The table lists the Debye temperature and longitudinal speed of sound of 9 crystals that contain carbon, calculated with MACE-MPA-0 in MACE. The column of mean atomic mass is obtained directly from the composition.

| crystal | mean atomic mass (u) | elastic Debye temperature (K) | longitudinal speed of sound (km/s) |
|---|---|---|---|
| GePb2C (P3m1) | 124.76 | 168.0 | 3.0 |
| Ta3Nb3As4C2 (P-3m1) | 95.44 | 292.4 | 4.8 |
| Ta3Nb2C5 (Cm) | 78.87 | 411.9 | 6.2 |
| NaC (I4_1/acd) | 17.50 | 379.5 | 6.6 |
| TaCr4CN4 (P3m1) | 45.70 | 600.1 | 7.0 |
| TiVC (P3m1) | 36.94 | 545.1 | 7.6 |
| Zr2BC (P4/mmm) | 51.32 | 629.4 | 7.9 |
| NbVC2 (P-6m2) | 41.97 | 627.6 | 8.4 |
| Si5SnC6 (P3m1) | 27.60 | 842.0 | 9.7 |

Of the crystals listed, Si5SnC6 has the highest Debye temperature (842.0 K) and GePb2C the lowest (168.0 K). Crystals with a higher longitudinal speed of sound tend to have a higher Debye temperature. Counter to this, NaC combines a higher longitudinal speed of sound than Ta3Nb2C5 (6.6 km/s against 6.2 km/s) with a lower Debye temperature (379.5 K against 411.9 K).